Below are 12 films with (11-20) faces with their ionisation energy and electron affinity. Every value comes from an optB88-vdW calculation in SIESTA 5.4.2. The crystal structures had been relaxed with PBEsol before these calculations.

\begin{tabular}{lrrrr}
\hline
crystal & crystal structure & film & ionisation energy (eV) & electron affinity (eV) \\
\hline
AlInO3(11-20) & R3c & 5.2 Å & 6.7 & 5.011 \\
Ga2InAs3(11-20) & P3m1 & 6.2 Å & 5.0 & 4.664 \\
InAgO2(11-20) & R-3m & 4.9 Å & 5.3 & 4.606 \\
GaBP2(11-20) & P3m1 & 7.0 Å & 5.2 & 4.210 \\
ZnSiN2(11-20) & R3m & 6.1 Å & 5.8 & 4.180 \\
Al2GaAs3(11-20) & P3m1 & 8.0 Å & 5.4 & 4.158 \\
GeTe(11-20) & R3m & 8.3 Å & 4.7 & 4.012 \\
GaInSbAs(11-20) & P3m1 & 8.6 Å & 5.0 & 3.880 \\
Pb2SeS(11-20) & P3m1 & 8.4 Å & 4.6 & 3.709 \\
Sn2SeS(11-20) & R-3m & 4.1 Å & 4.9 & 3.644 \\
Al2InB3N6(11-20) & – & 9 Å, In at the surface & 4.4 & 3.557 \\
SrZrBi2(11-20) & R-3m & 8.6 Å & 3.5 & 3.488 \\
\hline
\end{tabular}

The electron affinity and the ionisation energy tend to rise together: a larger electron affinity usually comes with a higher ionisation energy. Ga2InAs3(11-20) and Al2GaAs3(11-20) go against the tendency. With 4.664 eV against 4.158 eV, the electron affinity of Ga2InAs3(11-20) is larger, while its ionisation energy, 5.0 eV, is lower than that of Al2GaAs3(11-20), 5.4 eV. The electron affinity ranges from 3.488 eV for SrZrBi2(11-20) to 5.011 eV for AlInO3(11-20).